We calculated the Poisson's ratio and transverse speed of sound of 9 crystals of two elements with r2SCAN+D4, using the unnamed code, and list them in the following table. The mean atomic mass was obtained from the formula of each crystal, not calculated.

```
crystal             mean atomic mass (u)  Poisson's ratio  transverse speed of sound (km/s)
BAs (zinc blende)                     43             0.13                               5.1
AlAs (zinc blende)                    51             0.26                               3.5
GaAs (zinc blende)                    72             0.23                               3.0
MgS2 (R-3m)                           29             0.36                               2.9
ZnF2 (Pbcn)                           34             0.36                               2.6
BaS2 (C2/c)                           67             0.34                               1.9
Bi5Sb3 (R3m)                         176             0.27                               1.5
HgF2 (fluorite)                       80             0.42                               1.4
CuBr (zinc blende)                    72             0.40                               1.4
```

Values of Poisson's ratio range from 0.13 for BAs to 0.42 for HgF2. A higher Poisson's ratio mostly goes with a lower transverse speed of sound, though not in every case. Exceptions exist. One is MgS2, whose Poisson's ratio of 0.36 is higher than the 0.27 of Bi5Sb3, while its transverse speed of sound of 2.9 km/s is higher than the 1.5 km/s of Bi5Sb3.